Table of elastic constant C11, volume per atom and elastic constant C44 for crystals of space group R3 that contain oxygen

In this round I calculated elastic constant C11, volume per atom and elastic constant C44 for 15 crystals of space group R3 that contain oxygen using SevenNet with SevenNet-0, and I list the values here.

```
crystal         C11 (GPa)  volume per atom (Å³)  C44 (GPa)
NaH6SO6F               68                 8.388       15.2
Li2TaPO6              301                 9.082      127.7
Al2GeSnO6             281                10.495       48.8
Li2NbVO6              144                10.520       14.7
Al2RuBiO6             253                10.526       56.6
Sc2Al3GaIn2O12        321                10.569       71.1
Ti2AlBiO6             232                11.338       41.3
LiGaSn2O6             235                11.383       42.8
ScTiAlBiO6            219                11.739       40.6
GaCuSn2O6             263                11.824       35.6
GaAgSn2O6             249                12.320       32.8
GaAuSn2O6             237                12.516       10.8
MgZn4CdO6             175                13.068       33.0
LaScAlBiO6            237                13.392       30.9
ScFeBiSbO6            134                13.740       24.4
```

I see a general tendency for a higher elastic constant C44 to go with a higher elastic constant C11. The trend fails for MgZn4CdO6 and GaAuSn2O6. MgZn4CdO6 leads in elastic constant C44, 33.0 GPa to 10.8 GPa, and yet its elastic constant C11 of 175 GPa is lower than the 237 GPa of GaAuSn2O6. Ti2AlBiO6 and GaAgSn2O6 break the tendency as well. In my results Ti2AlBiO6 has the higher elastic constant C44, 41.3 GPa against 32.8 GPa for GaAgSn2O6, while its elastic constant C11 of 232 GPa is lower than the 249 GPa I obtained for GaAgSn2O6.